Below are the lattice parameter b, density and volume per atom of 7 crystals of space group Pmmm that contain cobalt. They come from PBEsol calculations in CP2K 2026.2.

\begin{tabular}{lrrr}
\hline
crystal & b (Å) & density (g/cm³) & volume per atom (Å³) \\
\hline
NbCoIrRu & 3.78 & 13.53 & 13.656 \\
CoIrRuW & 3.74 & 16.81 & 13.236 \\
CoNiIrMo & 3.63 & 13.59 & 12.392 \\
TaCoIrRu & 3.78 & 16.28 & 13.599 \\
Ti4Al7Co & 3.96 & 4.02 & 15.127 \\
Al4CoNi3 & 4.06 & 6.09 & 11.693 \\
NbCoAgRh & 3.99 & 10.59 & 14.216 \\
\hline
\end{tabular}

Crystals with a higher density tend to have a smaller lattice parameter b. An exception is CoIrRuW. Its density of 16.81 g/cm³ is higher than the 13.59 g/cm³ of CoNiIrMo. Its lattice parameter b of 3.74 Å is larger than the 3.63 Å of CoNiIrMo.

On average, the lattice parameter b is 3.73 Å for the 4 crystals that contain iridium. For the rest, it is 4.00 Å. The lattice parameter b is largest for Al4CoNi3, at 4.06 Å, and smallest for CoNiIrMo, at 3.63 Å.